**Computed values for point defects in crystals that contain silicon: maximum gap near the Fermi level and distance to the site's neighbours**

Calculations with LDA, performed in CP2K 2026.2, provide the maximum gap near the Fermi level and distance to the site's neighbours of 13 point defects in crystals that contain silicon, which are shown in the table.

```
crystal   crystal structure                      defect  max. gap near the Fermi level (eV)  mean distance to neighbours (Å)
SiO2               P4_2/mnm   F-doped, cell of 24 atoms                               4.516                           1.9504
SiC                  P6_3mc  Ga-doped, cell of 32 atoms                               1.972                           1.9790
Si3GeO8                Cmmm                    16.7% Sb                               2.023                           2.0351
SiGeO4                 Cmmm  Sb-doped, cell of 24 atoms                               1.597                           2.0407
SiGe                   P3m1                     4.17% B                               0.426                           2.1091
SiGe3                   R3m   P-doped, cell of 28 atoms                               0.367                           2.3517
VCoSi          half-Heusler                    12.5% Ti                               0.480                           2.3554
Si7Ge3                   Cm  As-doped, cell of 30 atoms                               0.542                           2.4157
ZnSiP2                I-42d                      10% Sn                               1.185                           2.4512
SiPCl                    Cc  Te-doped, cell of 30 atoms                               0.282                           2.4823
Si3Ge7                  R3m  Sb-doped, cell of 30 atoms                               0.457                           2.5978
Si2Ge3Sn              I-4m2  Bi-doped, cell of 30 atoms                               0.279                           2.6764
SiBi4Te7              P-3m1  Pb-doped, cell of 48 atoms                               0.241                           3.1536
```

A larger distance to the site's neighbours usually goes together with a smaller maximum gap near the Fermi level in this table. A case that does not fit is that of ZnSiP2 with 10% Sn and SiGe with 4.17% B. The distance to the site's neighbours is 2.4512 Å for ZnSiP2 with 10% Sn and 2.1091 Å for SiGe with 4.17% B, and the maximum gap near the Fermi level is 1.185 eV and 0.426 eV, so the crystal with the larger distance to the site's neighbours here has the larger maximum gap near the Fermi level. As-doped Si7Ge3 also departs from the tendency. Its distance to the site's neighbours of 2.4157 Å is larger than the 2.3517 Å of P-doped SiGe3, yet its maximum gap near the Fermi level, 0.542 eV, is larger than that of P-doped SiGe3, which is 0.367 eV. Although F-doped SiO2 and Ga-doped SiC are almost equal in distance to the site's neighbours, at 1.9504 Å and 1.9790 Å, their maximum gap near the Fermi level differs markedly: 4.516 eV against 1.972 eV.